# A table of maximum atomic spin moments for crystals that contain chromium

We calculated the maximum atomic spin moments of 11 crystals that contain chromium using PBE as implemented in Quantum ESPRESSO. The table below collects the values. The structures used here had first been relaxed with PBEsol. The mean atomic mass in the table was not a result of the calculations. It followed directly from the chemical formula.

| crystal | mean atomic mass (u) | max. spin moment of an atom (μB) |
|---|---|---|
| MnCr2O4 (I4_1md) | 32 | 3.73 |
| Cs2CrCl4 (I4/mmm) | 66 | 3.39 |
| BaCrSb2 (I4/mmm) | 108 | 3.09 |
| NaCrO2 (R-3m) | 27 | 2.43 |
| CrNiAs (Pmm2) | 62 | 2.37 |
| VCrWO6 (P-42_1m) | 43 | 2.33 |
| Y2Cr2S3O3 (P-4m2) | 43 | 2.16 |
| Cr4AlN3 (P6_3/mmc) | 35 | 1.84 |
| Zr3HfCr2N6 (P-62m) | 53 | 1.16 |
| Ti3CrMo2N6 (P-6) | 39 | 0.48 |
| CrNi (CsCl type) | 55 | 0.00 |

- There was no obvious pattern connecting the mean atomic mass to the maximum atomic spin moment in this set.
- The maximum atomic spin moment ranged from 0.00 μB for CrNi to 3.73 μB for MnCr2O4.
- The mean maximum atomic spin moment was 1.16 μB for the 3 crystals that contain nitrogen and 2.44 μB for the remainder.